Calculations with SevenNet-l3i5, run in SevenNet, supply the formation energy, elastic constant C44, minimum optical phonon frequency and Debye temperature of the 12 crystals of space group P-3m1 in the table.

| crystal | formation energy (eV/atom) | C44 (GPa) | min. optical phonon at Γ (cm⁻¹) | elastic Debye temperature (K) |
|---|---|---|---|---|
| Ba2SrSn3O9 | −2.18 | 89.0 | −91.0 | 496 |
| CrMo3N4 | −0.46 | 14.5 | −47.9 | 406 |
| CdCu2SnO4 | −0.79 | 9.9 | 27.3 | 265 |
| ZnCoTe2 | −0.15 | 21.8 | 30.4 | 215 |
| ZrWMo2N4 | −0.56 | 101.3 | 61.0 | 475 |
| ScAlCu2O4 | −2.16 | 25.4 | 61.2 | 485 |
| Sc2GaN3 | −1.31 | 68.1 | 75.4 | 591 |
| Hf2TaC2N | −1.22 | 152.9 | 84.2 | 467 |
| ZrHf2C2N | −1.28 | 144.5 | 92.3 | 513 |
| AlGa2InO6 | −1.97 | 94.0 | 93.9 | 515 |
| Zr2HfN3 | −1.75 | 145.8 | 102.8 | 530 |
| TaCrN2 | −0.57 | 127.7 | 108.5 | 537 |

Of all entries, Hf2TaC2N shows the highest elastic constant C44 (152.9 GPa), while CdCu2SnO4 shows the lowest (9.9 GPa). As a rule, the crystals with the higher elastic constant C44 also show the higher minimum optical phonon frequency. Ba2SrSn3O9 and ZnCoTe2 run against this trend: Ba2SrSn3O9 has the higher elastic constant C44 (89.0 GPa against 21.8 GPa), yet its minimum optical phonon frequency is lower, −91.0 cm⁻¹ against 30.4 cm⁻¹. Another pair runs against the tendency. Although Hf2TaC2N shows the higher elastic constant C44 (152.9 GPa, compared with 127.7 GPa for TaCrN2), its minimum optical phonon frequency of 84.2 cm⁻¹ is lower than that of TaCrN2 (108.5 cm⁻¹). The 3 crystals that contain hafnium have a mean elastic constant C44 of 147.7 GPa, the others one of 61.3 GPa. In the phonon table, a negative frequency stands for an imaginary mode, and such a mode shows that the structure is not stable in this form. The calculations say nothing about whether each of these crystals can be made, and some remain purely on paper.